## Crystals of space group R3m, computed minimum direct gap, volume per atom and density

Calculations with PW91 in SIESTA 5.4.2 gave minimum direct gap, volume per atom and density for 13 crystals of space group R3m. The results are listed below. No calculation is needed for the mean atomic mass. The formula gives it.

| crystal | minimum direct gap (eV) | volume per atom (Å³) | density (g/cm³) | mean atomic mass (u) |
|---|---|---|---|---|
| Mg4Se3S | 2.6 | 26.4 | 2.882 | 46 |
| LaCuNCl | 2.3 | 23.8 | 4.391 | 63 |
| CdZnS2 | 1.4 | 23.3 | 4.319 | 60 |
| MgZn4SeS4 | 1.7 | 21.8 | 3.764 | 49 |
| Mg5Zn3Se8 | 0.5 | 20.7 | 4.769 | 59 |
| AlBP2 | 1.2 | 16.4 | 2.520 | 25 |
| BaTiO3 | 2.9 | 13.4 | 5.794 | 47 |
| Mg2Zn2GeO5 | 1.2 | 13.2 | 4.171 | 33 |
| NaNbO3 | 3.2 | 12.7 | 4.275 | 33 |
| LiNbO3 | 3.5 | 12.7 | 3.880 | 30 |
| AlAgPt3O8 | 1.0 | 12.2 | 8.867 | 65 |
| LiGaO2 | 0.7 | 11.4 | 3.954 | 27 |
| ScZnAlO4 | 3.3 | 11.1 | 4.295 | 29 |

AlAgPt3O8 has the highest density in the table, 8.867 g/cm³. The lowest density belongs to AlBP2, with 2.520 g/cm³. A higher mean atomic mass mostly goes with a higher density.

MgZn4SeS4 does not follow this. Its mean atomic mass is higher than that of ScZnAlO4, 49 u against 29 u. Yet its density is lower: 3.764 g/cm³ against 4.295 g/cm³. MgZn4SeS4 is less dense than ScZnAlO4 although its atoms are heavier. They take up more room (21.8 Å³ per atom against 11.1 Å³). That is the whole reason, since density is mean atomic mass over volume per atom. PW91 usually gives volumes slightly larger than measured. Densities are therefore slightly too low.